For 8 crystals of three elements we compute the mean nearest-neighbour distance and density with PBEsol, using VASP, and collect the results in the table below. The mean atomic mass does not come from the calculations. It follows directly from the formula.

| crystal | structure | mean atomic mass (u) | mean nearest-neighbour distance (Å) | density (g/cm³) |
|---|---|---|---|---|
| Co2NiSi6 | Immm | 38.34 | 2.297 | 5.059 |
| NbVN2 | P4/mmm | 42.97 | 2.118 | 7.429 |
| Ga2Se2S | Cm | 65.89 | 2.348 | 4.702 |
| In3AsP2 | Pm | 80.22 | 2.558 | 5.065 |
| Ba2CdS3 | Pnma | 80.54 | 2.728 | 4.935 |
| HfTiSi | P4/nmm | 84.81 | 2.670 | 8.422 |
| GaInSb2 | Pmmn | 107.02 | 2.752 | 5.981 |
| CdPbTe2 | Pmn2_1 | 143.70 | 3.022 | 7.690 |

- As a rule, though not without exception, the crystals with the higher mean atomic mass also show the larger mean nearest-neighbour distance.
- Compare NbVN2 with Co2NiSi6. The mean atomic mass of NbVN2 is higher (42.97 u against 38.34 u), while its mean nearest-neighbour distance is smaller (2.118 Å against 2.297 Å).
- Among these crystals, CdPbTe2 has the largest mean nearest-neighbour distance, 3.022 Å, and NbVN2 the smallest, 2.118 Å.